Computed mean nearest-neighbour distance and density for a set of crystals with the rock-salt structure

Listed below are the mean nearest-neighbour distance and density of 10 crystals with the rock-salt structure, as calculated using PBE and the CP2K code. Only the mean atomic mass is taken directly from the formula rather than from the calculations.

| crystal | mean nearest-neighbour distance (Å) | mean atomic mass (u) | density (g/cm³) |
|---|---|---|---|
| SnO | 2.58 | 67.35 | 6.548 |
| SnSe | 3.04 | 98.84 | 5.820 |
| LuN | 2.38 | 94.49 | 11.626 |
| SiSn | 2.84 | 73.40 | 5.299 |
| YN | 2.46 | 51.46 | 5.763 |
| NiH | 1.86 | 29.85 | 7.686 |
| FeSe | 2.61 | 67.41 | 6.320 |
| GeS | 2.72 | 52.34 | 4.338 |
| BAs | 2.31 | 42.87 | 5.751 |
| CoSi | 2.33 | 43.51 | 5.715 |

- Among the crystals considered, SnSe has the largest mean nearest-neighbour distance (3.04 Å) and NiH the smallest (1.86 Å).
- The data suggest that the mean nearest-neighbour distance is generally larger in crystals whose mean atomic mass is higher.
- One departure from the trend involves LuN and GeS: LuN has the higher mean atomic mass of the two (94.49 u versus 52.34 u) but the smaller mean nearest-neighbour distance (2.38 Å versus 2.72 Å).